# Computed c-axis thermal expansion coefficient at 300 K and estimated Vickers hardness for crystals of space group P3m1 that contain phosphorus

This table contains c-axis thermal expansion coefficient at 300 K and estimated Vickers hardness of 12 crystals of space group P3m1 that contain phosphorus, computed at the PET-OMAD-S level with UPET 0.3.1.

\begin{tabular}{lrr}
\hline
crystal & c-axis thermal expansion coefficient at 300 K (×10⁻⁶/K) & estimated Vickers hardness (GPa) \\
\hline
Al2GaAs2P & 2.85 & 5.76 \\
Al2PN & -5.93 & 6.81 \\
AlGa2P3 & 4.51 & 6.65 \\
AlGa3P4 & 3.98 & 6.56 \\
Al2BP3 & 2.58 & 7.80 \\
GaB2P3 & 1.18 & 9.43 \\
Al2InP2N & 2.87 & 6.35 \\
Ga3SbP2 & 1.46 & 5.37 \\
InBP2 & 4.58 & 6.79 \\
GaIn2P3 & 5.91 & 5.07 \\
Al4AsP3 & 3.40 & 5.91 \\
GaBPN & 4.08 & 16.54 \\
\hline
\end{tabular}

The estimated Vickers hardness is highest for GaBPN and lowest for GaIn2P3, with values of 16.54 GPa and 5.07 GPa respectively. The c-axis thermal expansion coefficient at 300 K and the estimated Vickers hardness do not appear to be related in any clear way here.